Table of maximum atomic spin moments for crystals that contain cerium

Values of maximum atomic spin moments for 13 crystals that contain cerium follow. They were calculated with PBE in VASP. Structures were relaxed beforehand with PBEsol. The formula alone gives the mean atomic mass. It is not a calculated result.

| crystal | mean atomic mass (u) | max. spin moment of an atom (μB) |
|---|---|---|
| CeYIr6B4 (P6/mmm) | 119 | 0.20 |
| CeRu2Si2 (I4/mmm) | 80 | 0.44 |
| CeAl2Ir2 (I4/mmm) | 116 | 0.60 |
| CeGa2Ir2 (I4/mmm) | 133 | 0.63 |
| LaCeCu2Sn2 (P-6m2) | 107 | 0.66 |
| LaCeCu2Sn2 (P-3m1) | 107 | 0.66 |
| CeIn3Cd2Rh (P-4m2) | 116 | 0.66 |
| CeCuSn (P6_3/mmc) | 107 | 0.77 |
| Ce2AlRuO6 (P4/mmm) | 50 | 0.82 |
| CeMg4Ag2Pt (R-3m) | 81 | 0.87 |
| Ce2TiAlO6 (P4/mmm) | 45 | 1.13 |
| CaCeFe2O6 (R32) | 39 | 2.54 |
| CeCrAsS (P4/nmm) | 75 | 2.93 |

The maximum atomic spin moment ranges from 0.20 μB for CeYIr6B4 to 2.93 μB for CeCrAsS. A larger maximum atomic spin moment tends to go with a lower mean atomic mass, with some exceptions. CeIn3Cd2Rh is an exception: its maximum atomic spin moment is larger than that of CeRu2Si2 (0.66 μB against 0.44 μB), yet its mean atomic mass is higher (116 u against 80 u).